**Bulk modulus, volume per atom, product of resistivity and mean free path and Drude plasma energy across crystals of two elements**

Tabulated are calculated bulk modulus, volume per atom, product of resistivity and mean free path and Drude plasma energy (PBEsol, VASP 6.6.1) for 7 crystals of two elements.

| crystal | structure | bulk modulus (GPa) | volume per atom (Å³) | resistivity × mean free path (×10⁻¹⁶ Ω m²) | Drude plasma energy (eV) |
|---|---|---|---|---|---|
| KBa3 | Fm-3m | 7 | 61.4 | 23.96 | 2.35 |
| SrCd4 | I4/mmm | 45 | 25.9 | 10.99 | 6.41 |
| SrAg5 | P6/mmm | 77 | 20.8 | 11.38 | 6.46 |
| NbW2 | I4/mmm | 275 | 16.2 | 9.20 | 7.13 |
| FeW3 | Fm-3m | 288 | 14.6 | 18.34 | 3.54 |
| PdIr | Pmmm | 285 | 14.3 | 5.89 | 6.10 |
| TiCu2 | P6/mmm | 152 | 12.8 | 8.49 | 5.12 |

Extremes of volume per atom: KBa3 at 61.4 Å³ and TiCu2 at 12.8 Å³. Where the bulk modulus is higher, the volume per atom is usually smaller. One departure: FeW3 exceeds TiCu2 in bulk modulus (288 GPa against 152 GPa), while its volume per atom of 14.6 Å³ is larger than the 12.8 Å³ of TiCu2.